Calculated volume per atom and Drude plasma energy for crystals of two elements

Each of the 7 crystals of two elements in the table was calculated with rSCAN in VASP, and the table gives the resulting volume per atom and Drude plasma energy.

| crystal | volume per atom (Å³) | Drude plasma energy (eV) |
|---|---|---|
| LiPb (CsCl type) | 22.34 | 9.46 |
| LiHg (CsCl type) | 17.83 | 8.39 |
| WMo (CsCl type) | 15.66 | 7.57 |
| NiIr (P4/mmm) | 12.44 | 7.39 |
| AuPt (P4/mmm) | 16.38 | 7.06 |
| ZrRu (CsCl type) | 17.29 | 4.77 |
| AlCo (CsCl type) | 11.19 | 3.88 |

The highest Drude plasma energy in the table belongs to LiPb (9.46 eV), the lowest to AlCo (3.88 eV). In most pairs of crystals, the one with the higher Drude plasma energy also has the larger volume per atom. The comparison of WMo with ZrRu runs against the tendency: the Drude plasma energy of WMo is higher (7.57 eV against 4.77 eV), whereas its volume per atom is smaller (15.66 Å³ against 17.29 Å³).